Calculations with PBEsol in GPAW 26.7.0 give the defect formation energy and outward shift of the neighbours of the 17 silicon vacancies shown in the table.

| crystal | crystal structure | defect | defect formation energy (eV) | mean outward shift of neighbours (Å) |
|---|---|---|---|---|
| Si5C | P-6m2 | Si vacancy (site 1 of 5), cell of 35 atoms | 1.585 | 0.430 |
| Si5Ge2 | Cm | Si vacancy (site 4 of 10), cell of 27 atoms | 2.730 | -0.306 |
| Si5Ge3 | P3m1 | Si vacancy (site 3 of 5), cell of 31 atoms | 2.407 | -0.124 |
| SiGe | Imm2 | Si vacancy (site 5 of 5), cell of 31 atoms | 2.723 | -0.281 |
| SiC | P3m1 | Si vacancy (site 5 of 5), cell of 39 atoms | 7.228 | 0.257 |
| Si5SnC6 | Pm | Si vacancy (site 3 of 5), cell of 23 atoms | 6.554 | 0.310 |
| Si9Ge | R3m | Si vacancy (site 1 of 9), cell of 29 atoms | 3.490 | -0.372 |
| Si3Ge | P-4m2 | Si vacancy (next to 4 Si), cell of 63 atoms | 3.463 | -0.370 |
| Si8Ge3Sn | P3m1 | Si vacancy (site 3 of 8), cell of 35 atoms | 1.253 | -0.479 |
| ScNbSi2Te8 | Cm | Si vacancy (next to 1 Sc and 3 Te), cell of 35 atoms | 0.647 | -0.011 |
| Si3GeO8 | C2 | Si vacancy (site 2 of 2), cell of 23 atoms | 15.633 | -0.240 |
| SiGe3 | P3m1 | Si vacancy (site 2 of 2), cell of 31 atoms | 2.127 | -0.222 |
| Si3Ge5 | P3m1 | Si vacancy (site 3 of 3), cell of 31 atoms | 2.345 | -0.163 |
| Si2Ge | P3m1 | Si vacancy (next to 1 Ge and 3 Si), cell of 23 atoms | 3.037 | -0.203 |
| YAlSi | Cmcm | Si vacancy, cell of 35 atoms | 1.654 | -0.015 |
| W2MoSi3Ge3 | Cm | Si vacancy (next to 3 Ge, 2 Mo, 2 Si and 3 W), cell of 26 atoms | 2.514 | -0.027 |
| Si7Ge5 | Cm | Si vacancy (site 5 of 7), cell of 35 atoms | 2.946 | -0.257 |

The table shows no clear relation between outward shift of the neighbours and defect formation energy. The Si vacancy in Si8Ge3Sn has the smallest outward shift of the neighbours (-0.479 Å), and the Si vacancy in Si5C the largest (0.430 Å).

Each defect is neutral, and its energy assumes that atoms are exchanged with the pure elements.